Below are the minimum optical phonon frequency and lattice parameter a for 8 crystals with the antifluorite structure. All values were calculated with AM05 using VASP.

```
crystal  min. optical phonon at Γ (cm⁻¹)  a (Å)
Li2O                              432.08   4.61
Cd2C                              143.67   5.79
Mg2Sn                             190.41   6.77
Be2C                              660.37   4.32
Mg2C                              375.53   5.43
Mg2Ge                             216.90   6.38
Li2S                              323.67   5.70
Zn2C                              207.61   5.13
```

Looking at the minimum optical phonon frequency column, the highest value belongs to Be2C (660.37 cm⁻¹) and the lowest to Cd2C (143.67 cm⁻¹). On the whole, the minimum optical phonon frequency is lower where the lattice parameter a is larger. Li2S goes against this tendency. Its lattice parameter a is larger than that of Zn2C (5.70 Å against 5.13 Å), yet its minimum optical phonon frequency, 323.67 cm⁻¹, is higher than the 207.61 cm⁻¹ of Zn2C.